Listed below are 9 crystals that contain tungsten with their density and volume per atom. All values were calculated with PET-OMat-S, using UPET 0.3.1.

```json
[
  {"crystal": "Cd2WC2", "structure": "Imm2", "density (g/cm³)": 7.51, "volume per atom (Å³)": 19.140},
  {"crystal": "Nb3W5", "structure": "R32", "density (g/cm³)": 14.40, "volume per atom (Å³)": 17.268},
  {"crystal": "Ti3W3SiGe2", "structure": "P-62m", "density (g/cm³)": 10.28, "volume per atom (Å³)": 15.589},
  {"crystal": "TaRu2W", "structure": "Pmmm", "density (g/cm³)": 15.16, "volume per atom (Å³)": 15.529},
  {"crystal": "WSiO5", "structure": "I4mm", "density (g/cm³)": 4.54, "volume per atom (Å³)": 15.265},
  {"crystal": "InCuW2O8", "structure": "C2/c", "density (g/cm³)": 7.62, "volume per atom (Å³)": 12.233},
  {"crystal": "Nb4WCN4", "structure": "R3m", "density (g/cm³)": 9.38, "volume per atom (Å³)": 11.042},
  {"crystal": "V3W4N7", "structure": "P3m1", "density (g/cm³)": 12.09, "volume per atom (Å³)": 9.674},
  {"crystal": "Ti4CrWN6", "structure": "C2/m", "density (g/cm³)": 7.40, "volume per atom (Å³)": 9.565}
]
```

The volume per atom ranges from 9.565 Å³ for Ti4CrWN6 to 19.140 Å³ for Cd2WC2. No clear pattern links the density to the volume per atom among these crystals. To get the density, divide the mean atomic mass by the volume per atom. If these are in u and Å³, a factor of 1.6605 converts the result to g/cm³.